## Films that contain tin: calculated electron affinity and ionisation energy

For 11 films that contain tin, the electron affinity and ionisation energy were obtained from PBE calculations in GPAW 26.7.0 and are collected in the following table. The structures used here were obtained from a preceding relaxation with r2SCAN.

\begin{tabular}{lrrrr}
\hline
crystal & crystal structure & film & electron affinity (eV) & ionisation energy (eV) \\
\hline
HfSnO4(100) & C2/m & 5.3 Å & 4.221 & 5.826 \\
Cd2Sn3O8(110) & C2/m & 10.9 Å & 5.626 & 6.625 \\
SnSiO4(010) & Cmmm & 12.9 Å & 5.548 & 7.094 \\
Cs2SnBr6(111) & Fm-3m & 18.7 Å & 4.639 & 6.220 \\
Zn2SnO4(010) & Pbam & 9.7 Å & 4.696 & 6.163 \\
Sn3N4(0001) & P6\_3/m & 8.6 Å & 5.504 & 5.522 \\
KSn2AsBr2(11-20) & P-6m2 & 4.2 Å & 3.227 & 4.427 \\
Si3Sn(110) & C2/m & 7.7 Å, H-capped & 3.142 & 4.893 \\
SnO2(100) & Pbcn & 7.1 Å & 6.440 & 7.759 \\
SnSe(001) & rock salt & 6.0 Å & 3.292 & 4.248 \\
Rb2SnBr6(111) & Fm-3m & 18.4 Å & 4.843 & 6.295 \\
\hline
\end{tabular}

- Of all entries, SnO2(100) shows the largest electron affinity (6.440 eV) and Si3Sn(110) the smallest (3.142 eV).
- Crystals with a larger electron affinity tend to have a higher ionisation energy as well.
- This tendency does not hold for Sn3N4(0001) and Cs2SnBr6(111). Although Sn3N4(0001) has the larger electron affinity of the two (5.504 eV against 4.639 eV), its ionisation energy, 5.522 eV, is lower than that of Cs2SnBr6(111), 6.220 eV.
- Averaged over the 5 crystals that contain oxygen, the electron affinity is 5.306 eV. For the rest of the table, the average is 4.108 eV.